Point defects in crystals that contain sulfur: computed distance to the site's neighbours and density of states near the Fermi level

We calculated the distance to the site's neighbours and density of states near the Fermi level of 6 point defects in crystals that contain sulfur. The method was LDA, and the program was VASP 6.6.1. The results are in the table.

```
crystal	crystal structure	defect	mean distance to neighbours (Å)	DOS within 0.4 eV of the Fermi level (states/eV per atom)
CdCoSb2S2	Pm	P-doped, cell of 24 atoms	2.4400	0.4
CuS	Cmcm	16.7% P	2.1984	0.4
FeS	–	25% Au, sheet	2.3983	0.7
Hg2TeS	R3m	Au-doped, cell of 28 atoms	2.5285	0.2
TaPbS2	P6_3/mmc	6.25% O	2.0811	0.3
NbWSe2S2	P-6m2	12.5% As	2.6383	0.4
```

Knowing the distance to the site's neighbours did not help to predict the density of states near the Fermi level here. The two were not clearly related. Of all the crystals, NbWSe2S2 with 12.5% As reached the largest distance to the site's neighbours: 2.6383 Å. TaPbS2 with 6.25% O had the smallest distance to the site's neighbours: 2.0811 Å.